Using SIESTA and the PW91 method, we computed the mean nearest-neighbour distance and density of states near the Fermi level for 11 crystals of space group P6/mmm, and the table gathers them in one place.

```
crystal  mean nearest-neighbour distance (Å)  DOS within 0.2 eV of the Fermi level (states/eV per atom)
LaIr5                                  2.737                                                       1.32
Nb                                     2.677                                                       1.00
LaNi5                                  2.525                                                       0.97
Ti                                     2.707                                                       0.97
LaPd5                                  2.774                                                       0.85
SrGa2                                  2.847                                                       0.45
AlP2                                   2.565                                                       0.40
NaZn2                                  2.783                                                       0.35
BaAu2                                  3.034                                                       0.32
AlB2                                   1.966                                                       0.13
ZrB2                                   2.073                                                       0.11
```

Of all the crystals in the table, LaIr5 has the highest density of states near the Fermi level, at 1.32 states/eV per atom, and ZrB2 has the lowest, at 0.11 states/eV per atom. Knowing the mean nearest-neighbour distance of a crystal here tells us little about its density of states near the Fermi level.

The 3 crystals that contain lanthanum have a mean density of states near the Fermi level of 1.05 states/eV per atom, while the rest average 0.47 states/eV per atom. LaPd5 and NaZn2 are a near match in mean nearest-neighbour distance (2.774 Å and 2.783 Å) but not in density of states near the Fermi level, which is 0.85 states/eV per atom for LaPd5 and 0.35 states/eV per atom for NaZn2.